Here we look at 8 films that contain zinc. For each of them the table gives the band gap and ionisation energy, calculated with PW91 in SIESTA 5.4.2. The crystal structures were relaxed beforehand with PBE, a different method from the one used for these values.

| crystal | crystal structure | film | band gap (eV) | ionisation energy (eV) |
|---|---|---|---|---|
| Mg5ZnO6(100) | C2/m | 4.5 Å | 0.56 | 3.6 |
| CaZn2As2(10-11) | P-3m1 | 6.4 Å | 1.16 | 4.8 |
| ZnSiN2(11-20) | R3m | 9.3 Å | 1.22 | 5.3 |
| ZnP2O6(001) | C2/c | 7.1 Å | 2.06 | 6.6 |
| ZnBeO2(11-20) | P3m1 | 8.9 Å | 2.56 | 5.9 |
| ZnWO4(001) | P2/c | 7.5 Å | 2.70 | 7.4 |
| MgZn2SeS2(11-20) | P3m1 | 5.9 Å | 2.74 | 5.9 |
| Zn5SeS4(11-20) | R3m | 3.9 Å | 3.18 | 6.2 |

There is a tendency in the table for the ionisation energy to be higher where the band gap is larger. The tendency is not without exceptions. Compare MgZn2SeS2(11-20) with ZnP2O6(001): the band gap of MgZn2SeS2(11-20), 2.74 eV, is larger than the 2.06 eV of ZnP2O6(001), and yet the ionisation energy of MgZn2SeS2(11-20), 5.9 eV, is lower than that of ZnP2O6(001), 6.6 eV. The same kind of exception appears for Zn5SeS4(11-20) and ZnWO4(001). Although the band gap of Zn5SeS4(11-20) (3.18 eV) is larger than that of ZnWO4(001) (2.70 eV), the ionisation energy of Zn5SeS4(11-20) (6.2 eV) is lower than that of ZnWO4(001) (7.4 eV). Among the crystals in the table, ZnWO4(001) has the highest ionisation energy (7.4 eV), and Mg5ZnO6(100) has the lowest ionisation energy (3.6 eV).